### Calculated band gap and volume per atom of crystals of space group I-42m

Using VASP with r2SCAN+D3(BJ), we calculated the band gap and volume per atom of 15 crystals of space group I-42m. Here are the numbers. The mean atomic mass column is derived from the formula alone and is not part of the computed results.

<table>
<tr><th>crystal</th><th>mean atomic mass (u)</th><th>band gap (eV)</th><th>volume per atom (Å³)</th></tr>
<tr><td>AlPO4</td><td>20.33</td><td>5.68</td><td>11.71</td></tr>
<tr><td>Si3GeO8</td><td>23.74</td><td>4.57</td><td>10.66</td></tr>
<tr><td>ZnGa2S4</td><td>47.58</td><td>2.56</td><td>20.34</td></tr>
<tr><td>LiAg2PS4</td><td>47.74</td><td>2.09</td><td>20.70</td></tr>
<tr><td>CsAg2PS4</td><td>63.48</td><td>1.65</td><td>23.82</td></tr>
<tr><td>Si3GeS8</td><td>34.45</td><td>1.62</td><td>21.06</td></tr>
<tr><td>Cu2WS4</td><td>62.74</td><td>1.62</td><td>20.90</td></tr>
<tr><td>RbAg2PS4</td><td>57.55</td><td>1.62</td><td>22.67</td></tr>
<tr><td>KAg2PS4</td><td>51.76</td><td>1.58</td><td>21.96</td></tr>
<tr><td>SiGe3S8</td><td>41.87</td><td>1.49</td><td>21.76</td></tr>
<tr><td>Cu2HgSiTe4</td><td>108.27</td><td>0.32</td><td>27.50</td></tr>
<tr><td>Ag2HgSiTe4</td><td>119.35</td><td>0.23</td><td>30.96</td></tr>
<tr><td>Hg4Te3S</td><td>152.15</td><td>0.00</td><td>32.43</td></tr>
<tr><td>Au2HgSiTe4</td><td>141.63</td><td>0.00</td><td>30.37</td></tr>
<tr><td>Hg4Te3Se</td><td>158.02</td><td>0.00</td><td>33.43</td></tr>
</table>

- As a rule of thumb for this table, the larger the volume per atom, the smaller the band gap, although the trend is not strict.
- For CsAg2PS4 against SiGe3S8 it works the other way: the larger volume per atom belongs to CsAg2PS4 (23.82 Å³ against 21.76 Å³), but the band gap of CsAg2PS4 is larger (1.65 eV against 1.49 eV).
- If we take only the 5 crystals that contain mercury, the mean band gap is 0.11 eV. For the rest it is 2.45 eV.
- Going down the group in the series KAg2PS4 1.58 eV, RbAg2PS4 1.62 eV, CsAg2PS4 1.65 eV, the band gap increases at every step.